## Crystals of space group I4/mmm: calculated mean nearest-neighbour distance and density

The mean nearest-neighbour distance and density of 9 crystals of space group I4/mmm are listed below. They were computed with SevenNet 0.13.0, using SevenNet-0. The mean atomic mass in the table was not calculated. It is taken from the formula.

```
crystal     mean nearest-neighbour distance (Å)  density (g/cm³)  mean atomic mass (u)
ZrHf2O6                                   2.204            9.089                    60
SrCu2As2                                  2.657            6.254                    73
La2P                                      3.050            6.186                   103
SnPb4Se5                                  3.058            7.517                   134
HfAu2                                     2.918           16.896                   191
Zr2N2O                                    2.064            4.114                    45
Zr2HfTi2N5                                2.204            7.795                    53
CoNi2Sn6                                  2.698            7.961                    99
Y2Sc2InN5                                 2.285            5.676                    45
```

The mean nearest-neighbour distance of SnPb4Se5 is 3.058 Å, the largest in the table. The mean nearest-neighbour distance of Zr2N2O is 2.064 Å, the smallest. As a tendency, the mean atomic mass is higher in crystals whose mean nearest-neighbour distance is larger. This does not hold for every pair. Y2Sc2InN5 and ZrHf2O6 go against this tendency. The mean nearest-neighbour distance of Y2Sc2InN5 is larger, 2.285 Å against 2.204 Å. Yet its mean atomic mass is lower, 45 u against 60 u.